Calculations with optB88-vdW in VASP give the density of states near the Fermi level and Fermi velocity of the 8 crystals that contain platinum shown in the table. Before these calculations, the structures were relaxed with PBEsol. Mean atomic masses derive from the formulas, not from the calculations.

| crystal | DOS within 0.2 eV of the Fermi level (states/eV per atom) | mean Fermi velocity (×10⁵ m/s) | mean atomic mass (u) |
|---|---|---|---|
| Cu3Pt (P-6m2) | 0.3 | 8.65 | 96.43 |
| PdPtW (Imm2) | 0.6 | 5.08 | 161.78 |
| VPt2 (Immm) | 0.7 | 4.62 | 147.03 |
| NiPtSiGe (P4mm) | 0.3 | 6.08 | 88.62 |
| Zn2NiPt (Pmmm) | 0.2 | 8.24 | 96.13 |
| CoNi2Pt (P2/m) | 1.3 | 2.62 | 92.85 |
| Pt2IN (P-4m2) | 0.4 | 2.54 | 132.77 |
| CoPt (WC type) | 1.0 | 3.66 | 127.01 |

Pt2IN has the lowest Fermi velocity (2.54 ×10⁵ m/s), and Cu3Pt the highest (8.65 ×10⁵ m/s). A higher Fermi velocity tends to go with a lower density of states near the Fermi level. The tendency does not hold for VPt2 and Pt2IN: the Fermi velocity of VPt2 is higher (4.62 ×10⁵ m/s against 2.54 ×10⁵ m/s), while its density of states near the Fermi level is higher (0.7 states/eV per atom against 0.4 states/eV per atom).